**Crystals that contain indium: formation energies**

For 18 crystals that contain indium, we calculate the formation energies with PBEsol, running the calculations in ABINIT, and collect the results in the table below. Unlike the other columns, the mean atomic mass needs no calculation beyond the formula itself.

| crystal | formation energy (eV/atom) | mean atomic mass (u) |
|---|---|---|
| In2Pb (antifluorite) | 0.15 | 145.6 |
| GaIn2Sb3 (P3m1) | −0.07 | 110.8 |
| In4SbAs2P (Cm) | −0.14 | 95.2 |
| In4B2Sb3P3 (P3m1) | 0.13 | 78.3 |
| InAgS2 (Ama2) | −0.39 | 71.7 |
| InAgS2 (Aem2) | −0.40 | 71.7 |
| In2PbO4 (Ama2) | −1.28 | 71.5 |
| SrLaInO4 (I4mm) | −2.55 | 57.9 |
| Al2InSbN2 (I-4m2) | −0.23 | 53.1 |
| Al2InAsP2 (Imm2) | −0.41 | 50.9 |
| Zn2GaIn3O8 (R-3m) | −1.61 | 48.1 |
| YSc2In2N5 (Imm2) | −1.11 | 47.8 |
| Y2AlInN4 (P-4m2) | −1.05 | 47.0 |
| Sc2AlIn3N6 (Pm) | −0.77 | 45.4 |
| VInO4 (P-42_1m) | −1.89 | 38.3 |
| AlInO3 (R-3c) | −2.29 | 38.0 |
| AlGa2InO6 (R3) | −2.11 | 37.7 |
| Sc3Al3In2N8 (C2/m) | −1.14 | 34.8 |

- Crystals with a higher mean atomic mass mostly have a higher formation energy as well.
- With a mean atomic mass of 57.9 u, SrLaInO4 outranks Sc2AlIn3N6 at 45.4 u. Its formation energy, however, comes out lower: −2.55 eV/atom for SrLaInO4 against −0.77 eV/atom for Sc2AlIn3N6.
- No crystal here has a formation energy above that of In2Pb, 0.15 eV/atom, and none falls below that of SrLaInO4, −2.55 eV/atom.
- On average, the formation energy comes to −1.96 eV/atom for the 6 crystals that contain oxygen and to −0.45 eV/atom for the rest.